**Point defects in crystals that contain oxygen: computed maximum gap near the Fermi level and change in volume per atom**

Using VASP with r2SCAN, the maximum gap near the Fermi level and change in volume per atom were calculated for 10 point defects in crystals that contain oxygen, and the table below gives the values.

```
crystal,crystal structure,defect,max. gap near the Fermi level (eV),change in volume (%)
Ca3GeO,Pm-3m,"Na-doped, cell of 40 atoms",0.28,-0.52
ZrHf3O8,Amm2,"Ta-doped, cell of 24 atoms",3.89,-0.28
SiGeSn2O8,Cmmm,"Ga-doped, cell of 48 atoms",2.35,0.64
Ti3GeO8,P2/m,12.5% H,2.12,0.75
Al2SiO5,Pnnm,"Ga-doped, cell of 32 atoms",5.40,1.16
Ca4As2O,I4/mmm,10% Sn,0.80,1.60
Bi2TeO2,I4/mmm,"Pb-doped, cell of 25 atoms",0.29,2.28
Li3PO4,Pmn2_1,"F-doped, cell of 32 atoms",2.30,2.69
In2SiGeO7,Cm,"P-doped, cell of 33 atoms",1.36,3.97
Sr2ZrTiO6,I4/m,"Cl-doped, cell of 30 atoms",3.15,4.01
```

No clear relation between maximum gap near the Fermi level and change in volume per atom appears in this table. With 4.01 %, Cl-doped Sr2ZrTiO6 shows the largest change in volume per atom of the set, whereas Na-doped Ca3GeO, at −0.52 %, shows the smallest change in volume per atom.